## Values of band gap and formation energy across crystals of space group R-3m that contain chlorine

This table holds the band gap and formation energy for 21 crystals of space group R-3m that contain chlorine. None of it is measured: the numbers were computed with PBEsol, using GPAW. The mean atomic mass is not a calculated result. It follows directly from the formula.

```
crystal,band gap (eV),mean atomic mass (u),formation energy (eV/atom)
K4TaAlCl12,1.3,43.9,-1.753
K4BiPCl12,0.7,45.7,-1.353
K4TaGaCl12,1.4,46.2,-1.655
K4VBiCl12,0.0,46.8,-1.478
K4NbBiCl12,0.6,49.1,-1.577
CsScCl4,2.8,53.3,-2.023
Cs2LiGaCl6,3.1,55.5,-1.732
CsMnCl3,1.0,58.8,-1.503
Cs4MgAs2Cl12,3.1,59.5,-1.566
CsCoCl3,0.0,59.6,-1.212
Sr2PCl,1.3,60.4,-1.712
CsZnCl3,3.0,60.9,-1.565
Cs4NiAs2Cl12,0.8,61.3,-1.357
Cs4HfTiCl12,2.4,65.7,-2.022
CsLaCl4,4.3,68.9,-2.342
Cs4HfSnCl12,3.0,69.7,-1.861
InAgCl2,1.4,73.4,-0.580
Ag2BrCl,0.5,82.8,-0.394
Ba2PCl,1.0,85.3,-1.700
AgAuCl2,0.0,93.9,-0.105
Cs2BrCl,4.5,95.3,-1.969
```

The formation energy and the band gap mostly move in opposite directions here, with a few crystals out of step. Take InAgCl2 (formation energy -0.580 eV/atom, band gap 1.4 eV) and K4NbBiCl12 (formation energy -1.577 eV/atom, band gap 0.6 eV). The first has the higher formation energy, but its band gap is larger, which goes against the trend. Cs2LiGaCl6 and Ba2PCl have nearly the same formation energy, -1.732 eV/atom and -1.700 eV/atom, but clearly different values of the band gap, 3.1 eV and 1.0 eV. With PBEsol, calculated band gaps usually come out smaller than measured ones.